For 11 films with (111) faces that contain rhodium, the mean nearest-neighbour distance and work function listed in the table are results of calculations carried out with VASP at the PBEsol level.

```
crystal         crystal structure                     film  mean nearest-neighbour distance (Å)  work function (eV)
Rh2Ir3(111)                     –  11 Å, Rh at the surface                                 2.67               5.270
Rh3Ir2(111)                     –  11 Å, Ir at the surface                                 2.66               5.643
Pt2Rh3(111)                     –  11 Å, Pt at the surface                                 2.65               5.657
Au2Rh3(111)                     –  11 Å, Au at the surface                                 2.65               5.294
Rh(111)                         –  11 Å, Rh at the surface                                 2.64               5.311
Al3Rh(111)             Cu3Au type                    8.9 Å                                 2.63               4.429
Cu2Rh3(111)                     –  11 Å, Cu at the surface                                 2.60               4.822
Ti2Al3Rh3(111)                  –   9 Å, Rh at the surface                                 2.55               4.387
Ni2Rh3(111)                     –  11 Å, Ni at the surface                                 2.55               4.933
Co2Rh3(111)                     –  11 Å, Co at the surface                                 2.54               4.824
Rh2P(111)            antifluorite                   15.8 Å                                 2.36               4.795
```

The largest work function in the set belongs to Pt2Rh3(111) (5.657 eV), and the smallest to Ti2Al3Rh3(111) (4.387 eV). On the whole, the work function and the mean nearest-neighbour distance rise together: where the work function is larger, the mean nearest-neighbour distance is usually larger too. A counterexample is provided by Co2Rh3(111), whose work function is larger than that of Al3Rh(111) (4.824 eV against 4.429 eV) while its mean nearest-neighbour distance is smaller (2.54 Å against 2.63 Å). Likewise, Pt2Rh3(111) has a larger work function than Rh2Ir3(111), with 5.657 eV against 5.270 eV, but its mean nearest-neighbour distance of 2.65 Å is nonetheless smaller than that of Rh2Ir3(111), which is 2.67 Å.